### Density, volume per atom and formation energy of crystals that contain arsenic

Below are density, volume per atom and formation energy of 13 crystals that contain arsenic. They come from MACE-MPA-0+D3(BJ) calculations run in MACE 0.3.16.

| crystal | structure | density (g/cm³) | volume per atom (Å³) | formation energy (eV/atom) |
|---|---|---|---|---|
| Ga2In2Sb3As | Pmm2 | 5.6 | 30.1 | -0.096 |
| GaIn4As5 | R3m | 5.4 | 27.6 | -0.191 |
| AlIn7As2P6 | Pm | 4.7 | 25.8 | -0.216 |
| GaIn2AsP2 | Imm2 | 4.9 | 24.9 | -0.244 |
| SrMg2As2 | P-3m1 | 3.9 | 24.4 | -0.979 |
| As2Se3 | C2/m | 5.3 | 24.3 | -0.129 |
| Al2Ga2SbAs3 | Cmm2 | 4.6 | 24.1 | -0.285 |
| AlGa5SbAs5 | P2 | 5.1 | 23.7 | -0.290 |
| Ga4SbAsP2 | P-42m | 4.9 | 22.8 | -0.275 |
| Ca4As2O | I4/mmm | 3.5 | 22.4 | -1.836 |
| AlGa2As2P | Imm2 | 4.4 | 21.9 | -0.389 |
| GaInAsN | Cm | 5.7 | 20.0 | -0.063 |
| AsP2H5O10 | P-1 | 2.8 | 9.9 | -1.693 |

The highest formation energy belongs to GaInAsN. The lowest belongs to Ca4As2O. On the whole, the density follows the formation energy upward. The tendency does not hold for AlIn7As2P6 and AlGa5SbAs5. AlIn7As2P6 has a higher formation energy (-0.216 eV/atom vs. -0.290 eV/atom). Its density is nonetheless lower (4.7 g/cm³ vs. 5.1 g/cm³). The 8 crystals that contain gallium have a mean formation energy of -0.229 eV/atom. The others average -0.971 eV/atom.

The calculations say nothing about whether each crystal can be made. Some are only known on paper.